### The density of states near the Fermi level and work function of films that contain cobalt

This table brings together 11 films that contain cobalt and their density of states near the Fermi level and work function. The numbers come from revPBE calculations run in GPAW 26.7.0. For the geometry, we relied on structures that had already been relaxed with PBEsol.

| crystal | crystal structure | film | DOS within 0.2 eV of the Fermi level (states/eV per atom) | work function (eV) |
|---|---|---|---|---|
| CoB4(010) | Pnnm | 10.6 Å | 0.4 | 5.4 |
| TiCo(110) | – | 8 Å, Ti at the surface | 0.9 | 4.0 |
| FeCo3(11-20) | P-6m2 | 3.7 Å | 1.1 | 3.1 |
| ZrTiCo2(110) | – | 8 Å, Zr at the surface | 0.8 | 3.4 |
| CoP(001) | Pnma | 13.7 Å | 0.4 | 4.9 |
| CoSi2(111) | fluorite | 12.3 Å | 0.5 | 4.9 |
| CoCu3(111) | Cu3Au type | 4.1 Å | 1.0 | 4.0 |
| Fe3CoB4(001) | – | 8 Å, Co at the surface | 0.7 | 4.8 |
| Co3Cu(100) | I4/mmm | 7.0 Å | 1.1 | 3.9 |
| AlCo2Si2(11-20) | P-3m1 | 7.8 Å | 0.6 | 4.7 |
| Ti2CoCuSb2(11-20) | R3m | 6.3 Å | 0.8 | 4.1 |

The 3 crystals that contain copper have a mean density of states near the Fermi level of 1.0 states/eV per atom. The others average 0.7 states/eV per atom. On the whole, crystals with a higher density of states near the Fermi level have a smaller work function, though not every pair follows this. Not every crystal fits, though. CoCu3(111) has a higher density of states near the Fermi level than ZrTiCo2(110) (1.0 states/eV per atom against 0.8 states/eV per atom), yet a larger work function (4.0 eV against 3.4 eV).